We start with a table of 15 point defects in crystals that contain carbon. Its columns show the gap between filled and empty levels and outward shift of the neighbours, each calculated with VASP at the PBEsol level.

```
crystal   crystal structure                                                                                            defect  gap between filled and empty levels (eV)  mean outward shift of neighbours (Å)
ZrSiC2                 P3m1                                               C vacancy (next to 1 Si and 3 Zr), cell of 31 atoms                                      0.00                                -0.096
SiPbC2                 P3m1                                                        Pb vacancy (site 1 of 2), cell of 31 atoms                                      0.00                                -1.414
Si8Ge3C5                P-4                                                        Si vacancy (4-fold site), cell of 31 atoms                                      0.00                                 0.350
Si5SnC6                  Cm                                                         C vacancy (site 3 of 6), cell of 35 atoms                                      0.00                                -0.039
HfC             zinc blende                                                                       C vacancy, cell of 31 atoms                                      0.00                                -0.022
SnC                  P6_3mc                                                         C vacancy (site 1 of 2), cell of 31 atoms                                      0.00                                -0.064
GeSiC2                 P3m1                C vacancy (next to 4 Ge), −1% biaxial strain in the (0001) plane, cell of 31 atoms                                      0.00                                -0.033
CoCO3                  R-3c                                                                       C vacancy, cell of 29 atoms                                      0.00                                 0.397
C                   diamond                                                                       C vacancy, cell of 53 atoms                                      0.00                                 0.120
SiC3                  P-4m2  Si-on-C antisite (next to 2 C and 2 Si), +1% biaxial strain in the (001) plane, cell of 32 atoms                                      0.41                                 0.221
TiSiC2               P6_3mc                                                                C-on-Si antisite, cell of 32 atoms                                      0.70                                -0.206
TiSi4C5                 R3m                                                        Si vacancy (site 1 of 4), cell of 39 atoms                                      0.77                                 0.301
Si5PbC6                  Cm                                                         C vacancy (site 2 of 6), cell of 23 atoms                                      0.85                                 0.374
BaCSNCl              P2_1/m                                                                 N-on-C antisite, cell of 30 atoms                                      0.86                                -0.087
SiC                wurtzite                                                                Si-on-C antisite, cell of 36 atoms                                      1.43                                 0.255
```

Of the crystals in the table, the C vacancy in CoCO3 has the largest outward shift of the neighbours, at 0.397 Å, and the Pb vacancy in SiPbC2 has the smallest, at -1.414 Å. If you compare the outward shift of the neighbours with the gap between filled and empty levels, you will not find any clear pattern here.